Comparing single layers by ionisation energy and minimum direct gap

Here we look at 6 single layers. For each one, the table gives the ionisation energy and minimum direct gap as calculated with PBE+D4 using VASP.

```
crystal  ionisation energy (eV)  minimum direct gap (eV)
MgCl2                      8.23                      6.1
InTe                       5.47                      1.7
Bi2S3                      6.41                      1.5
Bi2Se3                     5.93                      1.3
Sb2S3                      5.81                      1.0
As                         4.09                      0.4
```

Next, compare minimum direct gap and ionisation energy. In this table, a larger minimum direct gap usually goes along with a higher ionisation energy. Exceptions do occur, such as InTe compared with Bi2Se3. With 1.7 eV against 1.3 eV, InTe has the larger minimum direct gap, but its ionisation energy (5.47 eV) is lower than that of Bi2Se3 (5.93 eV). Looking down the column, MgCl2 has the largest minimum direct gap in the table (6.1 eV), while As has the smallest (0.4 eV).